Silicon vacancies compared by outward shift of the neighbours, defect formation energy and maximum shift of a host atom

For 13 silicon vacancies the table gives outward shift of the neighbours, defect formation energy and maximum shift of a host atom. The numbers were calculated with PBEsol, run in GPAW.

| crystal | crystal structure | defect | mean outward shift of neighbours (Å) | defect formation energy (eV) | max. shift of a host atom (Å) |
|---|---|---|---|---|---|
| Si7Ge | Pm | Si vacancy (site 4 of 7), cell of 31 atoms | −0.5 | 3.47 | 1.2 |
| Si8Ge3Sn | P3m1 | Si vacancy (site 5 of 8), cell of 35 atoms | −0.4 | 2.51 | 0.6 |
| Si2Ge | I-4m2 | Si vacancy (next to 4 Ge), cell of 29 atoms | −0.3 | 2.76 | 0.4 |
| Si5Ge | I-4m2 | Si vacancy (site 3 of 3), cell of 29 atoms | −0.3 | 3.22 | 0.4 |
| Si4Ge5Sn | Imm2 | Si vacancy (site 3 of 4), cell of 29 atoms | −0.3 | 2.59 | 0.3 |
| SiGe | Imm2 | Si vacancy, −1% biaxial strain in the (001) plane, cell of 31 atoms | −0.3 | 2.27 | 0.4 |
| Si13Ge | Cm | Si vacancy (site 13 of 13), cell of 27 atoms | −0.2 | 3.29 | 0.4 |
| Si3Ge | Pmm2 | Si vacancy (site 3 of 3), +1% biaxial strain in the (100) plane, cell of 31 atoms | −0.2 | 3.23 | 0.4 |
| Si5Ge3 | P3m1 | Si vacancy (site 3 of 5), cell of 31 atoms | −0.1 | 2.41 | 0.3 |
| NbAlSiC | R3m | Si vacancy, cell of 27 atoms | 0.0 | 1.93 | 0.1 |
| HfTi3Si8 | Amm2 | Si vacancy (next to 2 Hf, 4 Si and 2 Ti), cell of 35 atoms | 0.0 | 1.53 | 0.1 |
| ScNbSi2Te8 | Cm | Si vacancy (next to 1 Nb and 3 Te), cell of 35 atoms | 0.0 | 1.52 | 0.2 |
| SiC | Amm2 | Si vacancy (next to 3 C), +3% biaxial strain in the (001) plane, cell of 31 atoms | 0.3 | 4.51 | 0.4 |

Looking at defect formation energy, the range runs from 1.52 eV for the Si vacancy in ScNbSi2Te8 up to 4.51 eV for the Si vacancy in SiC. A higher defect formation energy usually comes with a larger maximum shift of a host atom here, with some exceptions. The trend fails for the Si vacancy in Si13Ge and the Si vacancy in Si8Ge3Sn. The Si vacancy in Si13Ge leads in defect formation energy, 3.29 eV to 2.51 eV, and yet its maximum shift of a host atom of 0.4 Å is smaller than the 0.6 Å of the Si vacancy in Si8Ge3Sn. All defects here are neutral. Their energies are for atoms exchanged with the pure elements.